## Computed effective electron mass and effective hole mass for crystals that contain indium

The following table gives effective electron mass and effective hole mass for 8 crystals that contain indium. The values were obtained with r2SCAN, as implemented in VASP. The mean atomic mass is not a calculated result but follows directly from the formula.

| crystal | structure | electron mass (mₑ) | hole mass (mₑ) | mean atomic mass (u) |
|---|---|---|---|---|
| InB2PN2 | P3m1 | 0.227 | 0.32 | 33 |
| Al3InP4 | Amm2 | 0.332 | 0.33 | 40 |
| Ga3InN4 | I-42m | 0.129 | 0.31 | 48 |
| AlIn2N3 | I-4m2 | 0.120 | 0.28 | 50 |
| HfInCuO4 | Imma | 0.528 | 2.06 | 60 |
| AlGa4InAs6 | P3m1 | 0.053 | 0.18 | 73 |
| In3AgP2Se2 | P-4m2 | 0.060 | 0.17 | 84 |
| InAlSb2 | P-4m2 | 0.063 | 0.12 | 96 |

In general, the effective hole mass is larger where the effective electron mass is larger. InAlSb2 and AlGa4InAs6 run against this tendency. The effective electron mass is 0.063 mₑ for InAlSb2 and 0.053 mₑ for AlGa4InAs6, but the effective hole mass of InAlSb2, 0.12 mₑ, is smaller than that of AlGa4InAs6, 0.18 mₑ. Among these crystals, the effective hole mass is largest for HfInCuO4, at 2.06 mₑ, and smallest for InAlSb2, at 0.12 mₑ.